Computed minimum direct gap and effective electron mass for single layers

The values in the table below are the minimum direct gap and effective electron mass of 8 single layers, calculated with LDA using GPAW. For the structures, I took the ones previously relaxed with r2SCAN+D3(BJ).

| crystal | minimum direct gap (eV) | electron mass (mₑ) |
|---|---|---|
| PtO2 | 2.082 | 1.40 |
| SbI3 | 2.305 | 0.41 |
| CuI | 2.089 | 0.32 |
| GaInS2 | 1.908 | 0.21 |
| GaIn3Se4 | 1.515 | 0.16 |
| GeAs | 1.523 | 0.15 |
| Bi3SbTe3Se3 | 1.107 | 0.10 |
| BiSb3Te5Se | 0.931 | 0.10 |

- No crystal in the table has a minimum direct gap above that of SbI3, which is 2.305 eV, or below that of BiSb3Te5Se, which is 0.931 eV.
- The effective electron mass and the minimum direct gap broadly go together here, so that a larger effective electron mass usually comes with a larger minimum direct gap.
- An example that does not follow the pattern is PtO2, whose effective electron mass of 1.40 mₑ exceeds the 0.41 mₑ of SbI3, while the minimum direct gap of PtO2 (2.082 eV) is smaller than that of SbI3 (2.305 eV).